# Crystals that contain carbon: density of states near the Fermi level, electron mean free path at 300 K, density and mean nearest-neighbour distance

This screening covers 14 crystals that contain carbon. For each crystal, the density of states near the Fermi level, electron mean free path at 300 K, density and mean nearest-neighbour distance were computed at the r2SCAN level using the unnamed code.

```
crystal            DOS within 0.2 eV of the Fermi level (states/eV per atom)  electron mean free path at 300 K (nm)  density (g/cm³)  mean nearest-neighbour distance (Å)
TiTaCN (Pmm2)                                                            0.6                                    1.6             9.84                               2.1968
Zr5C2N3 (P-6m2)                                                          0.4                                    3.0             6.77                               2.3298
TiNb4CN4 (P3m1)                                                          0.5                                    3.9             7.52                               2.2041
V2SnC (P6_3/mmc)                                                         0.7                                    4.5             7.16                               2.2507
TiTaCN (R3m)                                                             0.3                                    4.8            10.17                               2.1612
NbVBC (P3m1)                                                             0.4                                    6.4             6.60                               1.9726
TaW2CN2 (Cm)                                                             0.3                                    6.6            15.60                               2.1841
Mo2GeC (P-6m2)                                                           0.4                                    6.8             8.88                               2.3095
Nb2MoCN2 (P-6m2)                                                         0.3                                    7.2             8.26                               2.1940
ZrTa3Al2C2 (P3m1)                                                        0.3                                    8.4             9.91                               2.3611
TaNb4CN4 (P3m1)                                                          0.3                                    9.1             9.40                               2.2197
HfTi2C2N (P-3m1)                                                         0.2                                    9.3             8.07                               2.1783
Ta2C (CdI2 type)                                                         0.2                                   17.7            14.99                               2.1893
HfTiC2 (R-3m)                                                            0.1                                   20.5             9.17                               2.2292
```

There is an inverse tendency between density of states near the Fermi level and electron mean free path at 300 K. Crystals with a higher density of states near the Fermi level mostly show a shorter electron mean free path at 300 K. The trend does not hold for Mo2GeC and TiTaCN (R3m). Mo2GeC has a higher density of states near the Fermi level than TiTaCN (R3m) (0.4 states/eV per atom and 0.3 states/eV per atom). Its electron mean free path at 300 K of 6.8 nm is still longer than the 4.8 nm of TiTaCN (R3m). Of all crystals listed, HfTiC2 has the longest electron mean free path at 300 K (20.5 nm). TiTaCN (Pmm2) has the shortest electron mean free path at 300 K (1.6 nm).